## Calculated mean nearest-neighbour distance and formation energy for crystals that contain titanium

For 16 crystals that contain titanium, the mean nearest-neighbour distance and formation energy given below were obtained from MACE-MPA-0 calculations performed in MACE.

| crystal | structure | mean nearest-neighbour distance (Å) | formation energy (eV/atom) |
|---|---|---|---|
| MgTi3 | Cu3Au type | 2.94 | 0.1602 |
| TiSnO4 | P2_1/c | 2.01 | -2.3452 |
| Zr3TiO8 | Pmm2 | 2.01 | -3.3590 |
| Ba2SrTi3O9 | Cmm2 | 2.09 | -3.2478 |
| Ti3NbSi8 | Pmm2 | 2.50 | -0.5428 |
| LaTiPb | P6_3/mmc | 3.11 | -0.1015 |
| Sr2TiRuO6 | P4/mcc | 2.11 | -2.6091 |
| Ti2NiPtSi2 | P2_1/m | 2.42 | -0.9311 |
| Ti3NbAl12 | Im-3m | 2.80 | -0.3645 |
| TiTa6SiC4 | P-6m2 | 2.29 | -0.5178 |
| TiAl2W | Pmmm | 2.69 | -0.2537 |
| Zr4Ti3VSi8 | Pm | 2.52 | -0.7831 |
| KScTi2O6 | I-42m | 2.05 | -2.9937 |
| TiSiGe | F222 | 2.61 | -0.4641 |
| Ti2GeSnC2 | P3m1 | 2.11 | 0.1346 |
| ZrTi2NbN4 | P4mm | 2.11 | -1.5374 |

Crystals with a larger mean nearest-neighbour distance tend to have a higher formation energy. Zr4Ti3VSi8 and Ti2GeSnC2 run counter to this trend. The mean nearest-neighbour distance is 2.52 Å for Zr4Ti3VSi8 and 2.11 Å for Ti2GeSnC2, whereas the formation energy is -0.7831 eV/atom and 0.1346 eV/atom, so that the formation energy of Zr4Ti3VSi8 is lower despite its larger mean nearest-neighbour distance. Likewise, Ba2SrTi3O9 has a larger mean nearest-neighbour distance than TiSnO4 (2.09 Å and 2.01 Å, respectively), while the formation energy of Ba2SrTi3O9 (-3.2478 eV/atom) is lower than that of TiSnO4 (-2.3452 eV/atom). Ba2SrTi3O9 and Ti2GeSnC2 have nearly the same mean nearest-neighbour distance (2.09 Å and 2.11 Å), but their formation energy differs clearly: -3.2478 eV/atom against 0.1346 eV/atom.